Using PBEsol in VASP, we calculate the surface energy, density of states near the Fermi level, net spin moment per atom and mean nearest-neighbour distance for each of 7 films that contain nickel. The table shows the values.

| crystal | crystal structure | film | surface energy (J/m²) | DOS within 0.2 eV of the Fermi level (states/eV per atom) | net moment per atom (μB) | mean nearest-neighbour distance (Å) |
|---|---|---|---|---|---|---|
| NiPd(11-20) | WC type | 5.3 Å | 1.99 | 1.7 | 0.6 | 2.430 |
| Ni2Pd(010) | Immm | 8.8 Å | 2.30 | 1.7 | 0.6 | 2.472 |
| Ni5Pd(001) | P2/m | 12.2 Å | 2.39 | 1.8 | 0.6 | 2.458 |
| Ni4Pd(100) | C2/m | 7.2 Å | 2.27 | 1.7 | 0.6 | 2.398 |
| Fe2Ni3Pt(110) | P4/mmm | 7.3 Å | 2.41 | 1.1 | 1.3 | 2.429 |
| Fe2Co2NiPt(010) | Amm2 | 5.5 Å | 2.69 | 1.2 | 1.8 | 2.467 |
| Fe2Ni(001) | Cmcm | 3.4 Å | 2.62 | 1.1 | 2.2 | 2.357 |

Sorting the rows by net spin moment per atom shows that the surface energy mostly grows along with it, so a larger net spin moment per atom tends to mean a higher surface energy. The tendency does not hold for Fe2Ni(001) and Fe2Co2NiPt(010). Although Fe2Ni(001) has the larger net spin moment per atom of the two, 2.2 μB against 1.8 μB, its surface energy of 2.62 J/m² is lower than the 2.69 J/m² of Fe2Co2NiPt(010). The surface energy ranges from 1.99 J/m² for NiPd(11-20) to 2.69 J/m² for Fe2Co2NiPt(010).